The following table brings together 7 crystals of three elements, with degree of spin polarisation near the Fermi level and density of states near the Fermi level for each, as calculated with rSCAN in the program VASP 6.6.1. The crystal structures used here had previously been brought to equilibrium with PBEsol.

```
crystal             degree of spin polarisation (%)  DOS within 0.2 eV of the Fermi level (states/eV per atom)
Fe3NiSb4 (P2/m)                                47.0                                                       0.78
PrTl2Cd (Heusler)                              77.0                                                       1.84
HfRuN2 (P4/mmm)                                49.6                                                       0.49
Mn3Cu5Ag2 (P4/mmm)                             25.8                                                       0.41
VCo2Sn (Heusler)                              100.0                                                       0.81
GdInPt4 (F-43m)                                 6.2                                                       0.52
Mn2PdPt (F-43m)                                56.7                                                       0.68
```

As a rule, crystals with a higher degree of spin polarisation near the Fermi level here also have a higher density of states near the Fermi level, though the pattern is not without exceptions. The trend does not always hold. HfRuN2 has a higher degree of spin polarisation near the Fermi level than Fe3NiSb4 (49.6 % against 47.0 %), yet its density of states near the Fermi level is lower: 0.49 states/eV per atom compared with 0.78 states/eV per atom.